The table below gives the maximum atomic spin moment and maximum gap near the Fermi level of 9 point defects in crystals that contain selenium. All values were obtained from r2SCAN+rVV10 calculations carried out in the unnamed plane-wave code.

```
crystal	crystal structure	defect	max. spin moment of an atom (μB)	max. gap near the Fermi level (eV)
Ag3SeNO3	R3c	Bi-doped, cell of 32 atoms	0.1	0.493
MgSe	zinc blende	Pt-doped, cell of 54 atoms	0.9	1.529
Bi2SeO2	I4/mmm	Nb-doped, cell of 25 atoms	1.0	0.924
HfSe2	CdI2 type	Re-doped, cell of 54 atoms	2.0	0.618
GeSe	Pnma	Co-doped, cell of 32 atoms	2.4	0.720
InSe	R3m	Fe-doped, cell of 28 atoms	3.4	0.613
GaCuSe2	I-42d	Fe-doped, cell of 32 atoms	3.6	0.210
PbSe	rock salt	Cr-doped, cell of 54 atoms	3.8	0.385
MgMnCr4Se8	F-43m	Ti-doped, cell of 28 atoms	4.4	0.315
```

Pt-doped MgSe shows the largest maximum gap near the Fermi level (1.529 eV) and Fe-doped GaCuSe2 the smallest (0.210 eV). Broadly speaking, the maximum gap near the Fermi level and the maximum atomic spin moment move in opposite directions: where the former is larger, the latter is usually smaller. The comparison of Co-doped GeSe with Bi-doped Ag3SeNO3 runs counter to this trend. Although Co-doped GeSe has the larger maximum gap near the Fermi level of the two (0.720 eV against 0.493 eV), its maximum atomic spin moment is larger (2.4 μB against 0.1 μB).